For 8 crystals of three elements, the elastic constant C13, shear modulus and transverse speed of sound were computed at the PET-OMAD-S level with UPET. The table gives the results. Unlike the other columns, the mean atomic mass comes from the formula and not from the calculations.

```
crystal   structure  C13 (GPa)  shear modulus (GPa)  transverse speed of sound (km/s)  mean atomic mass (u)
CaWO4      I4_1/amd       45.6                27.13                             2.255                  48.0
GeSnPb2       P-4m2       31.3                14.20                             1.402                 151.4
Al2GaN3       P-3m1       96.0               177.53                             5.793                  27.6
Cd2HgTe3       P3m1       27.8                11.99                             1.358                 134.7
AlIn2Sb3      I-4m2       35.9                23.19                             2.096                 103.7
Sc2SnTe4      I-4m2        8.8                27.38                             2.191                 102.7
Al2AsP         P3m1       37.3                37.78                             3.510                  40.0
KCu4S3       P4/mmm       39.3                17.40                             1.899                  48.7
```

Of all entries, Al2GaN3 has the highest elastic constant C13, 96.0 GPa, and Sc2SnTe4 the lowest, 8.8 GPa. As the elastic constant C13 grows, the mean atomic mass tends to fall, though not in every case. An exception appears between GeSnPb2 (elastic constant C13 31.3 GPa, mean atomic mass 151.4 u) and Sc2SnTe4 (elastic constant C13 8.8 GPa, mean atomic mass 102.7 u). The elastic constant C13 is higher for GeSnPb2, but its mean atomic mass is higher. The 3 crystals that contain aluminium have a mean elastic constant C13 of 56.4 GPa, the others one of 30.6 GPa.